Listed below are 9 films with (001) faces with their surface energy, mean nearest-neighbour distance, work function and density of states near the Fermi level, each worked out in Quantum ESPRESSO 7.5 with PBEsol.

```
crystal          crystal structure    film  surface energy (J/m²)  mean nearest-neighbour distance (Å)  work function (eV)  DOS within 0.2 eV of the Fermi level (states/eV per atom)
YP(001)                  rock salt  11.2 Å                  0.852                                2.764               4.057                                                      0.090
PdAs2(001)                    Pa-3  12.0 Å                  0.949                                2.440               4.974                                                      0.267
TiN(001)                 rock salt   6.3 Å                  1.493                                2.041               2.913                                                      0.389
NbC(001)                 rock salt   6.7 Å                  1.711                                2.153               3.626                                                      0.395
Pb(001)                        fcc   9.8 Å                  0.400                                3.360               4.115                                                      0.438
HfCuGe(001)                 I4/mmm  13.3 Å                  1.966                                2.597               3.471                                                      0.441
CaZnAg(001)                   C2/m  15.9 Å                  0.699                                2.760               2.973                                                      0.518
MnSi(001)                    P2_13   9.0 Å                  2.440                                2.310               4.371                                                      0.570
NiPd2RuGe2(001)              P-4m2  12.8 Å                  1.403                                2.468               4.779                                                      0.892
```

On the whole, crystals with a larger mean nearest-neighbour distance have a lower surface energy, though not every pair follows this. Not all crystals follow this pattern. The mean nearest-neighbour distance is larger for HfCuGe(001) (2.597 Å) than for PdAs2(001) (2.440 Å), whereas the surface energy of HfCuGe(001) (1.966 J/m²) is higher than that of PdAs2(001) (0.949 J/m²). The surface energy ranges from 0.400 J/m² for Pb(001) up to 2.440 J/m² for MnSi(001).